## Young's moduli of crystals that contain lead

We calculated the Young's moduli of 10 crystals that contain lead with PBE, using VASP 6.6.1. The results are shown in the table below. The mean atomic mass is given for reference. It follows from the formula and is not something the calculations produce.

```
crystal                     mean atomic mass (u)  Young's modulus (GPa)
HfSi4PbN8 (P1)                              43.6                  221.7
MoPb2 (P6_222)                             170.1                   99.4
Sr3PbF8 (Pm-3m)                             51.8                   76.1
Pb6SeS5 (C2/m)                             123.5                   74.2
SiPb (zinc blende)                         117.6                   62.6
CdPbAs2 (P-4m2)                            117.4                   44.1
Cs2HgPbF6 (P4/mmm)                          78.8                   43.5
CsPbBr2Cl (P4/mmm)                         107.1                   22.3
KPbCl3 (cubic perovskite)                   70.5                   21.8
CsPbBr3 (cubic perovskite)                 116.0                   21.0
```

Sorting the crystals by Young's modulus does not bring any order into the mean atomic mass. In this table, the two properties are not clearly related.